I calculated the volume per atom and density of 14 crystals of three elements with PBEsol in VASP 6.6.1, and the table below lists the results. The column with mean atomic mass is taken from the formula, not from any calculation.

```
crystal,mean atomic mass (u),volume per atom (Å³),density (g/cm³)
Li3H3N2 (R-3m),6.5,5.8,1.85
Mg2BeN2 (P-3m1),17.1,9.9,2.86
SrLaF5 (P4/mmm),45.9,13.5,5.64
Nb2AlC (P6_3/mmc),56.2,14.3,6.53
K2AuH3 (R-3m),46.4,14.7,5.25
Ni6CuS16 (R-3),40.4,14.8,4.53
TiClO (Pmmn),33.1,16.4,3.36
ZnSiP2 (I-42d),38.9,18.7,3.44
Mg3BiSb (Cm),80.7,26.7,5.03
VZn7Te8 (F-43m),95.6,28.2,5.62
InGeCl5 (P1),52.1,28.5,3.03
K8Pt4H (Pm),84.2,33.3,4.20
CaSnCl6 (R-3),46.4,33.8,2.28
MgSnSb2 (P3m1),96.6,34.4,4.66
```

I see the mean atomic mass and the volume per atom rising together in most cases: a crystal with a higher mean atomic mass usually has a larger volume per atom. Nb2AlC does not fit this: its mean atomic mass is higher than that of ZnSiP2 (56.2 u against 38.9 u), yet its volume per atom is smaller (14.3 Å³ against 18.7 Å³).